Band gaps across crystals of space group R3m

For 13 crystals of space group R3m, the band gaps were calculated with PBEsol+D3 using SIESTA 5.4.2, and the results are collected below. All calculations start from structures that had already been relaxed with PBE. The column for the mean atomic mass is taken from the formula rather than from the calculations.

```
crystal,mean atomic mass (u),band gap (eV)
MgZn4SeS4,49.30,1.78
MgGa2O4,32.54,2.23
Hg5Te2S3,135.43,0.00
GaAlSb2,85.06,0.20
Zn4Te3Se,90.41,0.71
Ga4As3P,66.83,0.47
Mg4Zn3O7,28.95,2.26
Cd5Te2S3,91.34,0.00
Zn5Te2S3,67.83,0.35
ZnCdO2,52.45,0.00
Mg5Te2S3,47.29,1.31
InAlN2,42.45,0.85
AlGa4Sb5,91.47,0.00
```

Crystals with a higher mean atomic mass mostly have a smaller band gap. Zn4Te3Se and ZnCdO2 go against this: Zn4Te3Se has a mean atomic mass of 90.41 u and ZnCdO2 one of 52.45 u, but the band gap is 0.71 eV for Zn4Te3Se and 0.00 eV for ZnCdO2, so that of Zn4Te3Se is larger. For the 4 crystals that contain magnesium, the mean band gap is 1.90 eV, while the other crystals average 0.29 eV.

The band gaps here come from PBEsol+D3, which usually gives smaller values than experiment.